Films that contain aluminium, with ionisation energy and minimum direct gap

Listed: ionisation energy and minimum direct gap of 15 films that contain aluminium, computed with PBE in VASP 6.6.1.

| crystal | crystal structure | film | ionisation energy (eV) | minimum direct gap (eV) |
|---|---|---|---|---|
| LiAlO2(11-20) | R-3m | 8.4 Å | 5.862 | 3.52 |
| GaAlP2(11-20) | R3m | 3.9 Å | 5.822 | 2.18 |
| Al4AsP3(010) | Cm | 7.9 Å | 5.656 | 1.54 |
| Al5InN6(10-10) | P31m | 4.8 Å | 5.583 | 1.66 |
| Al3AsP2(11-20) | P3m1 | 9.9 Å | 5.541 | 1.10 |
| AlGaPN(11-20) | P3m1 | 7.1 Å | 5.393 | 1.06 |
| GaAlAs2(100) | Pmn2_1 | 8.1 Å | 5.353 | 1.73 |
| AlIn4SbP4(010) | Cm | 8.4 Å | 5.141 | 1.26 |
| AlCuTe2(110) | I-42d | 8.6 Å | 5.019 | 1.28 |
| AlGa5As6(010) | Cm | 12.2 Å | 4.986 | 1.01 |
| Al2CS(11-20) | R3m | 10.4 Å | 4.746 | 0.96 |
| AlCuO2(11-20) | P6_3/mmc | 7.2 Å | 4.739 | 1.48 |
| YAl3N4(11-20) | P3m1 | 8.2 Å | 4.486 | 2.12 |
| RbAlO2(010) | Pna2_1 | 4.0 Å | 4.156 | 2.18 |
| ScAlN2(110) | P4/mmm | 8.7 Å | 3.655 | 1.40 |

The ionisation energy and the minimum direct gap appear unrelated here. The ionisation energy ranges from 3.655 eV for ScAlN2(110) to 5.862 eV for LiAlO2(11-20). A mean ionisation energy of 5.511 eV is found for the 5 crystals that contain phosphorus, against 4.859 eV for the rest. Similar ionisation energy does not imply similar minimum direct gap, as shown by LiAlO2(11-20) (5.862 eV, 3.52 eV) and GaAlP2(11-20) (5.822 eV, 2.18 eV).